What follows is a table of 9 point defects in crystals that contain vanadium. For each, the maximum atomic spin moment, density of states near the Fermi level and distance to the site's neighbours come from calculations with PBEsol, carried out in the unnamed code.

```
crystal   crystal structure                             defect  max. spin moment of an atom (μB)  DOS within 0.4 eV of the Fermi level (states/eV per atom)  mean distance to neighbours (Å)
HfTi2VO8               Cmm2         Ga-doped, cell of 24 atoms                              0.70                                                      0.218                             1.99
Hf5VC2N4                 Cm         Ta-doped, cell of 36 atoms                              1.03                                                      0.309                             2.21
NbVO4                  Imm2                            12.5% N                              1.12                                                      0.352                             1.80
Hf3VN4                 Cmmm          C-doped, cell of 32 atoms                              1.07                                                      0.366                             2.19
VCrO3                   R3c         Cd-doped, cell of 40 atoms                              2.11                                                      0.420                             2.21
Ti5VO10                Amm2                               5% N                              1.53                                                      0.541                             1.97
VS2                       –  Hf-doped, sheet, cell of 36 atoms                              0.44                                                      0.549                             2.46
V3As2Se3              P-62m         Si-doped, cell of 24 atoms                              0.91                                                      0.805                             2.68
VCo2Sn              Heusler         Sb-doped, cell of 32 atoms                              1.05                                                      1.087                             2.55
```

Crystals with a larger distance to the site's neighbours tend to have a higher density of states near the Fermi level as well. Compare Ta-doped Hf5VC2N4 and Ti5VO10 with 5% N: the distance to the site's neighbours is larger for Ta-doped Hf5VC2N4 (2.21 Å, against 1.97 Å), while the density of states near the Fermi level is lower (0.309 states/eV per atom, against 0.541 states/eV per atom). The tendency does not hold for Ga-doped HfTi2VO8 and NbVO4 with 12.5% N either. Here Ga-doped HfTi2VO8 is the crystal with the larger distance to the site's neighbours, 1.99 Å as opposed to 1.80 Å, while its density of states near the Fermi level (0.218 states/eV per atom) is lower than that of NbVO4 with 12.5% N (0.352 states/eV per atom).